Data brief: minimum direct gap and bulk modulus of crystals that contain phosphorus

For 11 crystals that contain phosphorus, the minimum direct gap and bulk modulus were calculated with r2SCAN using VASP 6.6.1. The results are tabulated below. The mean atomic masses were derived from the formulas alone.

| crystal | minimum direct gap (eV) | bulk modulus (GPa) | mean atomic mass (u) |
|---|---|---|---|
| Al2BAsP2 (I-4m2) | 1.13 | 100.2 | 34 |
| Al2PN (P3m1) | 0.23 | 122.9 | 25 |
| Al2CuPSe2 (I-4m2) | 1.35 | 78.6 | 51 |
| B4AsP3 (Amm2) | 1.46 | 163.0 | 26 |
| Al3AsP2 (I-4m2) | 2.22 | 86.2 | 36 |
| Al3As2P (P3m1) | 2.75 | 81.0 | 44 |
| BeSnP2 (I-42d) | 1.40 | 79.1 | 47 |
| AlBP2 (R3m) | 1.83 | 110.2 | 25 |
| GaIn2AsP2 (I-4m2) | 0.84 | 69.6 | 73 |
| B3SbAsP (Cm) | 1.23 | 135.2 | 43 |
| Al4AsP3 (I-42m) | 1.87 | 87.3 | 34 |

B4AsP3 had the highest bulk modulus, at 163.0 GPa, and GaIn2AsP2 the lowest, at 69.6 GPa. The mean atomic mass mostly fell as the bulk modulus rose across the table.

B3SbAsP and Al2BAsP2 went against this tendency. B3SbAsP had the higher bulk modulus (135.2 GPa against 100.2 GPa), yet its mean atomic mass (43 u) was higher than that of Al2BAsP2 (34 u). For the 4 entries that contain boron, the mean bulk modulus came to 127.2 GPa. For the others it came to 86.4 GPa.